## Fermi velocity and density of states near the Fermi level of crystals of two elements

The following table summarizes the Fermi velocity and density of states near the Fermi level of 12 crystals of two elements, as calculated with Quantum ESPRESSO at the rev-vdW-DF2 level. The mean atomic mass in the table is not a result of the calculations but follows directly from the chemical formula.

| crystal | mean Fermi velocity (×10⁵ m/s) | DOS within 0.2 eV of the Fermi level (states/eV per atom) | mean atomic mass (u) |
|---|---|---|---|
| YPt3 (Cu3Au type) | 4.1 | 0.668 | 168.54 |
| CuTe (Pmmn) | 7.1 | 0.361 | 95.57 |
| PdBi2 (I4/mmm) | 8.6 | 0.412 | 174.79 |
| WSe3 (ReO3 type) | 5.7 | 0.716 | 105.19 |
| NbS2 (R-3m) | 4.3 | 0.594 | 52.34 |
| PdTe (R-3m) | 7.4 | 0.534 | 117.01 |
| Ba2N (R-3m) | 2.8 | 0.656 | 96.22 |
| CuO (wurtzite) | 2.2 | 1.144 | 39.77 |
| AuO2 (Fmmm) | 2.4 | 0.790 | 76.32 |
| Ca2N (R-3m) | 4.5 | 0.306 | 31.39 |
| SnTe (NiAs type) | 6.1 | 0.157 | 123.16 |
| GaSe (P6_3/mmc) | 6.6 | 0.412 | 74.35 |

The lowest Fermi velocity is obtained for CuO, with 2.2 ×10⁵ m/s, and the highest for PdBi2, with 8.6 ×10⁵ m/s. On the whole, crystals with a higher density of states near the Fermi level are found to have a lower Fermi velocity. Contrary to this tendency, PdTe has a higher density of states near the Fermi level than Ca2N (0.534 states/eV per atom against 0.306 states/eV per atom), while its Fermi velocity is higher (7.4 ×10⁵ m/s against 4.5 ×10⁵ m/s). Likewise, PdBi2 has a higher density of states near the Fermi level than SnTe (0.412 states/eV per atom and 0.157 states/eV per atom, respectively), yet the Fermi velocity of PdBi2 is higher (8.6 ×10⁵ m/s compared with 6.1 ×10⁵ m/s). When the crystals are grouped, the 3 that contain tellurium show a mean Fermi velocity of 6.9 ×10⁵ m/s, while the remainder show 4.6 ×10⁵ m/s.